**Effective electron mass and band gap across crystals of four elements**

The table below lists the effective electron mass and band gap of 10 crystals of four elements, all calculated with LDA in FLEUR. The geometries used here were relaxed with PBE first.

\begin{tabular}{lrr}
\hline
crystal & electron mass (mₑ) & band gap (eV) \\
\hline
SnPb2Te2Se (P-3m1) & 0.12 & 0.3 \\
AlGaAg2Te4 (I-4) & 0.05 & 0.4 \\
Li3LaAsP (P3m1) & 0.29 & 0.5 \\
Al4SbAsP2 (Pmm2) & 0.27 & 0.5 \\
LaBeSbO (P4/nmm) & 0.40 & 0.6 \\
AlGaCu2O4 (P-3m1) & 0.52 & 1.2 \\
BeCdSi2P4 (I-4) & 0.34 & 1.3 \\
Al2CuAgS4 (I-4) & 0.19 & 1.4 \\
CaTi2SnO6 (P4/mmm) & 0.60 & 1.6 \\
KLaTeS (R3m) & 0.69 & 1.6 \\
\hline
\end{tabular}

KLaTeS has the largest effective electron mass in the table at 0.69 mₑ, and AlGaAg2Te4 the smallest at 0.05 mₑ. As a rule, though with exceptions, the effective electron mass is larger where the band gap is larger. Compare Al2CuAgS4 and LaBeSbO: Al2CuAgS4 has a band gap of 1.4 eV and LaBeSbO one of 0.6 eV, so Al2CuAgS4 has the larger band gap. Its effective electron mass is smaller, though: 0.19 mₑ for Al2CuAgS4, 0.40 mₑ for LaBeSbO.